For 15 crystals of space group Pnma that contain selenium I calculated density and volume per atom with MACE-MPA-0. The runs were done in MACE, and the results are in the table. Note on the mass column: it is determined by the formula and involves no calculation.

| crystal | density (g/cm³) | volume per atom (Å³) | mean atomic mass (u) |
|---|---|---|---|
| ZnSeO4 | 4.30 | 13.421 | 34.7 |
| CdSeO3 | 5.59 | 14.229 | 47.9 |
| CaSeO3 | 3.69 | 15.046 | 33.4 |
| BaSeO4 | 4.65 | 16.678 | 46.7 |
| SnSeO5 | 3.77 | 17.472 | 39.7 |
| CuPSe | 4.88 | 19.690 | 57.8 |
| CuSbSe2 | 5.82 | 24.493 | 85.8 |
| InSe | 6.04 | 26.655 | 96.9 |
| LaLuSe3 | 6.64 | 27.564 | 110.2 |
| SrSnSe3 | 5.26 | 27.976 | 88.6 |
| KNaSe | 2.73 | 28.624 | 47.0 |
| Bi2Se3 | 7.23 | 30.064 | 131.0 |
| Sb2Se3 | 5.15 | 30.983 | 96.1 |
| In2Se3 | 4.79 | 32.379 | 93.3 |
| Ba2CdSe3 | 5.33 | 32.407 | 104.0 |

The largest volume per atom in the table belongs to Ba2CdSe3 (32.407 Å³), the smallest to ZnSeO4 (13.421 Å³). Crystals with a higher mean atomic mass tend to have a larger volume per atom as well, though not without exceptions. LaLuSe3 and In2Se3 do not fit the tendency. The mean atomic mass of LaLuSe3 is higher (110.2 u against 93.3 u), while its volume per atom is smaller (27.564 Å³ against 32.379 Å³). For the 5 entries that contain oxygen, the average volume per atom comes to 15.369 Å³, and for the remainder to 28.084 Å³. The mean atomic mass of BaSeO4 (46.7 u) is close to that of KNaSe (47.0 u). Their volume per atom values, 16.678 Å³ and 28.624 Å³, are not.